Here we look at 7 crystals that contain nickel. For each one, the table gives the longitudinal speed of sound and Poisson's ratio, calculated with MACE-MPA-0 using MACE.

| crystal | structure | longitudinal speed of sound (km/s) | Poisson's ratio |
|---|---|---|---|
| Ni3Tc | Cu3Au type | 5.532 | 0.341 |
| Ni2Pt2SiGe3 | Pm | 4.400 | 0.331 |
| CoNiSiGe | Pmc2_1 | 5.870 | 0.318 |
| FeNi2 | CdI2 type | 5.891 | 0.299 |
| Al8CoNi4Pt | P2/m | 6.378 | 0.271 |
| Zr7NiSi8 | Pm | 6.366 | 0.255 |
| Mg2NiO3 | Immm | 8.088 | 0.234 |

The highest longitudinal speed of sound belongs to Mg2NiO3 (8.088 km/s), and the lowest to Ni2Pt2SiGe3 (4.400 km/s). As a general tendency, the longitudinal speed of sound is lower where the Poisson's ratio is higher. Ni3Tc and Ni2Pt2SiGe3 go against this. With 0.341, Ni3Tc has the higher Poisson's ratio (for Ni2Pt2SiGe3 it is 0.331), but the longitudinal speed of sound of Ni3Tc, 5.532 km/s, is higher than that of Ni2Pt2SiGe3, 4.400 km/s. The crystals that contain silicon, 3 in all, have a mean longitudinal speed of sound of 5.545 km/s, while the other crystals have a mean of 6.472 km/s.